### Computed band gaps of crystals that contain zirconium

The band gaps in the following table are calculated values. They were obtained with LDA (VWN) in FLEUR for 10 crystals that contain zirconium. Note the two steps: the structures were relaxed with r2SCAN, and the properties were calculated afterwards with a different method. The mean atomic mass in the table is not a result of the calculations. It follows directly from the chemical formula.

| crystal | structure | band gap (eV) | mean atomic mass (u) |
|---|---|---|---|
| ZrCoGe2 | P4/nmm | 0.00 | 73.85 |
| ZrHf5N6 | P-6m2 | 0.00 | 88.98 |
| ZrTiPd2Si4 | Pm | 0.00 | 58.03 |
| Zr3HfN4 | C2/m | 0.00 | 63.52 |
| ZrHf3N4 | Imm2 | 0.00 | 85.34 |
| ZrSiC2 | P3m1 | 0.83 | 35.83 |
| ZrSnO3 | P4mm | 1.30 | 51.59 |
| ZrTi3O8 | Immm | 1.90 | 30.23 |
| BaSrZr2O6 | P4/mmm | 3.16 | 50.34 |
| BaSrZr2O6 | I-42m | 3.44 | 50.34 |

On average, the band gap is 2.45 eV for the 4 crystals that contain oxygen. For the remaining crystals it is 0.14 eV. The band gap and the mean atomic mass tend to move in opposite directions in this table, although not every pair of crystals follows the pattern. One exception is BaSrZr2O6 (I-42m), whose band gap of 3.44 eV is larger than the 1.90 eV of ZrTi3O8, whilst its mean atomic mass, 50.34 u, is higher than 30.23 u.